## Crystals of space group Pnma: density, mean nearest-neighbour distance, maximum zone-centre phonon frequency without LO shift and minimum optical phonon frequency

Below are the density, mean nearest-neighbour distance, maximum zone-centre phonon frequency without LO shift and minimum optical phonon frequency of 14 crystals of space group Pnma. Each value was computed with MACE-MPA-0 in MACE.

\begin{tabular}{lrrrr}
\hline
crystal & density (g/cm³) & mean nearest-neighbour distance (Å) & max. phonon at Γ, no LO shift (cm⁻¹) & min. optical phonon at Γ (cm⁻¹) \\
\hline
V3C2 & 6.024 & 2.075 & 569 & 112.91 \\
MoSiGe & 7.257 & 2.550 & 333 & 109.23 \\
YGaO3 & 6.029 & 2.056 & 637 & 103.35 \\
TiTaSi & 8.819 & 2.579 & 401 & 93.72 \\
HfTaSi & 12.294 & 2.645 & 366 & 81.71 \\
ZrPtSi & 10.488 & 2.589 & 335 & 81.65 \\
Nb3C2 & 8.023 & 2.250 & 518 & 72.08 \\
LaLuO3 & 8.217 & 2.237 & 602 & 72.03 \\
SrCaO2 & 4.075 & 2.376 & 540 & 44.48 \\
SrInSn & 5.682 & 3.178 & 116 & 40.65 \\
LaLuS3 & 5.620 & 2.682 & 345 & 28.09 \\
CaOsS3 & 5.847 & 2.455 & 373 & -48.09 \\
ZnTeO4 & 4.961 & 1.880 & 769 & -51.46 \\
ZnAl2O4 & 4.520 & 1.868 & 738 & -81.71 \\
\hline
\end{tabular}

Crystals with a larger mean nearest-neighbour distance tend to have a lower maximum zone-centre phonon frequency without LO shift. HfTaSi and MoSiGe run against this tendency. Although the mean nearest-neighbour distance of HfTaSi is larger, 2.645 Å as against 2.550 Å, its maximum zone-centre phonon frequency without LO shift (366 cm⁻¹) is higher than that of MoSiGe (333 cm⁻¹). Where a phonon frequency in the table is negative, it is to be read as imaginary, and the structure is then not stable in this form.